**Computed surface energy, ionisation energy and mean nearest-neighbour distance of films that contain lanthanum**

The table lists surface energy, ionisation energy and mean nearest-neighbour distance for 9 films that contain lanthanum, all calculated with PBEsol in Quantum ESPRESSO 7.5.

```
crystal	crystal structure	film	surface energy (J/m²)	ionisation energy (eV)	mean nearest-neighbour distance (Å)
La2CuAgSi2(11-20)	P-6m2	4.2 Å	1.3	3.528	2.5787
La3YO6(11-20)	P3m1	3.8 Å	1.0	4.223	2.1962
LaYO3(11-20)	P3m1	7.6 Å	1.2	4.227	2.2091
LaClO(100)	P4/nmm	10.2 Å	0.8	5.542	2.5525
La2ScAlO6(11-20)	R-3	8.3 Å	1.2	5.914	1.9968
KLaTi2O6(100)	I-42m	10.9 Å	0.9	6.215	1.9906
La2AlGaO6(100)	I4/m	10.8 Å	1.2	6.228	1.9843
LaBO3(010)	Pnma	7.6 Å	1.3	6.309	1.5680
LaNbSi2O8(100)	I-4m2	6.9 Å	0.5	7.205	1.7303
```

LaNbSi2O8(100) has the highest ionisation energy of the set, 7.205 eV, while the lowest ionisation energy is that of La2CuAgSi2(11-20), 3.528 eV. As a rule, though with exceptions, the ionisation energy is lower in crystals whose mean nearest-neighbour distance is larger.

Not every pair follows the tendency. The mean nearest-neighbour distance of LaClO(100) is larger than that of La3YO6(11-20) (2.5525 Å versus 2.1962 Å), while its ionisation energy of 5.542 eV is higher than the 4.223 eV of La3YO6(11-20). Similar mean nearest-neighbour distance does not mean similar ionisation energy here. La2CuAgSi2(11-20) (2.5787 Å) and LaClO(100) (2.5525 Å) reach 3.528 eV and 5.542 eV respectively.